Crystals that contain ruthenium and their Fermi velocity, transverse speed of sound and maximum zone-centre phonon frequency without LO shift

For 7 crystals that contain ruthenium, the table gives the Fermi velocity, transverse speed of sound and maximum zone-centre phonon frequency without LO shift. The calculations used PBEsol as implemented in Quantum ESPRESSO.

```
crystal            mean Fermi velocity (×10⁵ m/s)  transverse speed of sound (km/s)  max. phonon at Γ, no LO shift (cm⁻¹)
LiIn2Ru (Heusler)                           6.471                               2.3                                   348
RuWMo2 (Heusler)                            3.767                               2.7                                   181
IrRu (P-3m1)                                5.399                               3.2                                   269
PtRu2 (CdI2 type)                           5.230                               3.3                                   265
RhRu (P-3m1)                                4.648                               3.5                                   277
LiAl2Ru (Heusler)                           7.327                               3.6                                   455
IrRu2 (CdI2 type)                           6.051                               3.8                                   248
```

The highest maximum zone-centre phonon frequency without LO shift in the table is that of LiAl2Ru, 455 cm⁻¹. The lowest is that of RuWMo2, 181 cm⁻¹. Crystals with a higher maximum zone-centre phonon frequency without LO shift mostly have a higher Fermi velocity as well. Compare RhRu and IrRu2. The maximum zone-centre phonon frequency without LO shift is 277 cm⁻¹ for RhRu and 248 cm⁻¹ for IrRu2. The Fermi velocity of RhRu, 4.648 ×10⁵ m/s, is nevertheless lower than that of IrRu2, 6.051 ×10⁵ m/s.